**Table of maximum atomic spin moment and density of states near the Fermi level for point defects in crystals that contain cobalt**

The table below lists the maximum atomic spin moment and density of states near the Fermi level of 11 point defects in crystals that contain cobalt, calculated with PBE in VASP 6.6.1.

```
crystal     crystal structure                               defect  max. spin moment of an atom (μB)  DOS within 0.4 eV of the Fermi level (states/eV per atom)
CoNiPdPt                 Pmmm                             12.5% Al                             1.982                                                      1.353
FeCoNi                   P3m1  Co-on-Fe antisite, cell of 27 atoms                             2.540                                                      1.198
Mn3Co3Sn2                Amm2                             16.7% Ti                             2.782                                                      1.051
Co2B                   I4/mcm                                25% C                             1.033                                                      1.026
ScCoSn                   Fmmm                               25% Ni                             0.131                                                      0.958
Fe3CoNi2                 Pmmm           Ga-doped, cell of 36 atoms                             2.626                                                      0.951
Fe2CoPd                P4/mmm                             12.5% Cu                             2.875                                                      0.825
Al2Co                   P-3m1                             12.5% Zn                             1.495                                                      0.701
La2FeCoSi2              P-4m2  Si-on-Fe antisite, cell of 24 atoms                             0.071                                                      0.685
LiCo2O4                  P2/m                               25% Fe                             1.895                                                      0.552
AlFeCo2               Heusler           Mn-doped, cell of 32 atoms                             2.944                                                      0.411
```

No clear connection between the density of states near the Fermi level and the maximum atomic spin moment can be seen among these crystals. A similar density of states near the Fermi level does not mean a similar maximum atomic spin moment here: ScCoSn with 25% Ni and Ga-doped Fe3CoNi2 have densities of states near the Fermi level of 0.958 states/eV per atom and 0.951 states/eV per atom, but maximum atomic spin moments of 0.131 μB and 2.626 μB. Among these crystals, Mn-doped AlFeCo2 has the largest maximum atomic spin moment, at 2.944 μB, and the Si-on-Fe antisite in La2FeCoSi2 the smallest, at 0.071 μB.